Table of electron affinity, ionisation energy and band gap: films that contain fluorine

Calculated with PBE0@PBE in GPAW 26.7.0: electron affinity, ionisation energy and band gap of 8 films that contain fluorine. Geometries were taken from r2SCAN relaxations done before these calculations.

<table>
<tr><th>crystal</th><th>crystal structure</th><th>film</th><th>electron affinity (eV)</th><th>ionisation energy (eV)</th><th>band gap (eV)</th></tr>
<tr><td>BaCdAsF(100)</td><td>P4/nmm</td><td>8.8 Å</td><td>2.050</td><td>4.2</td><td>2.2</td></tr>
<tr><td>BaClF(100)</td><td>P4/nmm</td><td>10.9 Å</td><td>0.648</td><td>7.4</td><td>6.8</td></tr>
<tr><td>SrBrF(100)</td><td>P4/nmm</td><td>4.2 Å</td><td>1.687</td><td>8.3</td><td>6.6</td></tr>
<tr><td>Cs2PtF6(110)</td><td>Fm-3m</td><td>6.3 Å</td><td>2.748</td><td>8.5</td><td>5.7</td></tr>
<tr><td>Cs3AlF6(110)</td><td>Fm-3m</td><td>13.0 Å</td><td>0.916</td><td>8.6</td><td>7.7</td></tr>
<tr><td>KHF2(100)</td><td>I4/mcm</td><td>11.2 Å</td><td>0.700</td><td>10.5</td><td>9.8</td></tr>
<tr><td>ZnF2(110)</td><td>rutile</td><td>6.8 Å</td><td>4.156</td><td>10.9</td><td>6.7</td></tr>
<tr><td>BeF2(0001)</td><td>P3_121</td><td>7.0 Å</td><td>1.738</td><td>12.0</td><td>10.2</td></tr>
</table>

As a rule, where the band gap is larger, the ionisation energy is higher too. The tendency does not always hold. For BaClF(100), the band gap is larger than for Cs2PtF6(110) (6.8 eV against 5.7 eV), and still its ionisation energy is lower (7.4 eV against 8.5 eV). BaClF(100) and ZnF2(110) have nearly the same band gap, 6.8 eV and 6.7 eV. Their ionisation energy differs clearly: 7.4 eV against 10.9 eV.